### Maximum atomic spin moment and maximum gap near the Fermi level for a set of point defects in crystals that contain oxygen

This table gives the maximum atomic spin moment and maximum gap near the Fermi level of 8 point defects in crystals that contain oxygen, as obtained from PBEsol0 calculations carried out in the unnamed code. Before these calculations, the structures were relaxed with a different method, r2SCAN.

| crystal | crystal structure | defect | max. spin moment of an atom (μB) | max. gap near the Fermi level (eV) |
|---|---|---|---|---|
| CrFeO3 | R-3 | Fe-on-Cr antisite, cell of 40 atoms | 3.938 | 3.35 |
| Cu2GeO4 | I4_1/amd | S-doped, cell of 28 atoms | 0.756 | 3.05 |
| Al3GaO6 | Cm | Cd-doped, cell of 40 atoms | 0.513 | 4.22 |
| LuScSi2O7 | C2 | Cl-doped, cell of 33 atoms | 0.512 | 5.50 |
| SiGeO4 | C2 | F interstitial, cell of 37 atoms | 0.511 | 3.74 |
| KNa2AsO4 | I-42m | Sn-doped, cell of 32 atoms | 0.231 | 4.24 |
| ZrGeO4 | P4/nbm | In-doped, cell of 24 atoms | 0.137 | 4.85 |
| Li2O | antifluorite | H-doped, cell of 48 atoms | 0.022 | 6.34 |

At the two ends of the range in maximum gap near the Fermi level are H-doped Li2O, with 6.34 eV, and S-doped Cu2GeO4, with 3.05 eV. Looking down the table, one sees that the maximum atomic spin moment mostly runs opposite to the maximum gap near the Fermi level: crystals with a larger maximum gap near the Fermi level usually have a smaller maximum atomic spin moment. The trend does not hold for Cl-doped LuScSi2O7 and Sn-doped KNa2AsO4. Although Cl-doped LuScSi2O7 has the larger maximum gap near the Fermi level of the two (5.50 eV against 4.24 eV), its maximum atomic spin moment is larger than that of Sn-doped KNa2AsO4 (0.512 μB against 0.231 μB).